# Crystals that contain tin and their density of states near the Fermi level and Fermi velocity

Below are density of states near the Fermi level and Fermi velocity of 6 crystals that contain tin, calculated with PW91 using Quantum ESPRESSO. The calculations start from structures already relaxed with PBE. The column of mean atomic mass is taken from the formulas alone.

```
crystal  structure  mean atomic mass (u)  DOS within 0.2 eV of the Fermi level (states/eV per atom)  mean Fermi velocity (×10⁵ m/s)
SiSn         P-3m1                 73.40                                                      0.288                           4.387
GeSnPb2        R3m                151.44                                                      0.277                           5.900
SnPb          R-3m                162.95                                                      0.540                          12.619
SnPb         I-4m2                162.95                                                      0.586                          11.485
SnPbBiP        R3m                141.47                                                      0.413                           6.974
SnPb     CsCl type                162.95                                                      0.637                          12.131
```

As a rule, the entries with a higher Fermi velocity are also those with a higher mean atomic mass. Compare SnPbBiP with GeSnPb2. SnPbBiP has the higher Fermi velocity, 6.974 ×10⁵ m/s against 5.900 ×10⁵ m/s, and still its mean atomic mass of 141.47 u is lower than the 151.44 u of GeSnPb2. Fermi velocity ranges from 4.387 ×10⁵ m/s for SiSn up to 12.619 ×10⁵ m/s for SnPb (R-3m).